# Minimum direct gap, electronic permittivity and static permittivity for a set of crystals of space group P6_3/mmc

This table summarises the minimum direct gap, electronic permittivity and static permittivity of 16 crystals of space group P6_3/mmc. The values are not measured but were calculated with PBEsol in VASP.

\begin{tabular}{lrrr}
\hline
crystal & minimum direct gap (eV) & electronic relative permittivity & static relative permittivity \\
\hline
CsCl & 4.569 & 2.154 & 4.3 \\
RbMgBO3 & 4.087 & 3.056 & 9.3 \\
KS & 1.561 & 3.461 & 6.8 \\
LuAlO3 & 3.760 & 3.901 & 15.6 \\
CsLiS & 2.299 & 4.038 & 9.8 \\
LaScO3 & 3.373 & 4.489 & 19.8 \\
ScInO3 & 2.304 & 4.680 & 16.2 \\
CsInO2 & 2.099 & 4.681 & 12.9 \\
LaCuO2 & 2.433 & 4.917 & 12.3 \\
YAgO2 & 2.855 & 5.112 & 10.6 \\
Li3N & 2.130 & 5.515 & 13.1 \\
GaAgO2 & 1.839 & 6.235 & 11.3 \\
Li3P & 2.037 & 7.009 & 11.6 \\
AlCuS2 & 1.533 & 7.086 & 9.9 \\
Al5C3N & 2.051 & 7.260 & 18.7 \\
NaTaO2 & 1.348 & 7.383 & 10.4 \\
\hline
\end{tabular}

Crystals with a higher electronic permittivity tend, on the whole, to have a smaller minimum direct gap. One departure concerns YAgO2 and KS. With an electronic permittivity of 5.112, YAgO2 exceeds KS (3.461), while its minimum direct gap, at 2.855 eV, is larger than that of KS, at 1.561 eV. Of the crystals listed, CsCl has the largest minimum direct gap, at 4.569 eV, and NaTaO2 the smallest minimum direct gap, at 1.348 eV. The mean minimum direct gap is 1.798 eV among the 3 crystals that contain sulfur and 2.683 eV among those that do not.